This table covers 15 crystals that contain lithium and gives band gap and formation energy for each. The values come from LAK calculations run in VASP 6.6.1.

\begin{tabular}{lrrr}
\hline
crystal & structure & band gap (eV) & formation energy (eV/atom) \\
\hline
LiAlS2 & R3m & 2.4 & -1.3640 \\
LiAgB2S4 & I-4 & 2.7 & -0.6662 \\
LiInO2 & R-3m & 3.1 & -2.0296 \\
Li3SbS4 & I-43m & 2.7 & -0.8869 \\
Li4SiO4 & Cmcm & 6.4 & -2.5942 \\
LiBeSb & P6\_3mc & 1.2 & -0.2160 \\
LiNi & CsCl type & 0.0 & 0.2468 \\
Li4GeO4 & Cmcm & 5.0 & -2.1992 \\
Li5MoAs2N & P4/mmm & 0.0 & -0.4859 \\
LiBrO3 & R3m & 4.2 & -0.6860 \\
LiMg & CsCl type & 0.0 & -0.0540 \\
LiAlSe2 & R3m & 1.5 & -1.0897 \\
Li2La2Si2Ge & Cmc2\_1 & 0.0 & -0.6531 \\
LiVCu2S4 & P-42m & 1.2 & -0.9824 \\
LiInSe2 & R-3m & 1.6 & -0.9482 \\
\hline
\end{tabular}

Crystals with a larger band gap tend to have a lower formation energy. LiAgB2S4 breaks the tendency. With 2.7 eV, its band gap is larger than the 1.2 eV of LiVCu2S4. Its formation energy of −0.6662 eV/atom is higher than the −0.9824 eV/atom of LiVCu2S4.

At the top for formation energy stands LiNi, with 0.2468 eV/atom. At the bottom stands Li4SiO4, with −2.5942 eV/atom. The mean formation energy is −1.8772 eV/atom for the 4 crystals that contain oxygen, and −0.6454 eV/atom for the rest.